Product of resistivity and mean free path and density in a set of crystals that contain vanadium

Here we have calculated the product of resistivity and mean free path and density for 11 crystals that contain vanadium, using r2SCAN as the method and the unnamed code as the program, and collected the results in a table.

| crystal | resistivity × mean free path (×10⁻¹⁶ Ω m²) | density (g/cm³) |
|---|---|---|
| VMoN (I4_1md) | 16.4 | 8.02 |
| VWSiC (Pmm2) | 15.5 | 9.15 |
| Ti2V2SiGe (P4mm) | 13.6 | 5.63 |
| V5Si (Cmmm) | 13.2 | 6.01 |
| V2Si3Ge (Amm2) | 11.9 | 5.50 |
| ScVN2 (R-3m) | 11.5 | 5.27 |
| TiTaVC3 (Imm2) | 9.8 | 8.65 |
| NbVCN (R3m) | 9.6 | 7.06 |
| Ta2VC3 (P-3m1) | 9.3 | 11.91 |
| ZrV2CN2 (Imm2) | 9.3 | 6.40 |
| VMo (CsCl type) | 6.2 | 8.54 |

If we compare the product of resistivity and mean free path with the density, no clear pattern appears in these data.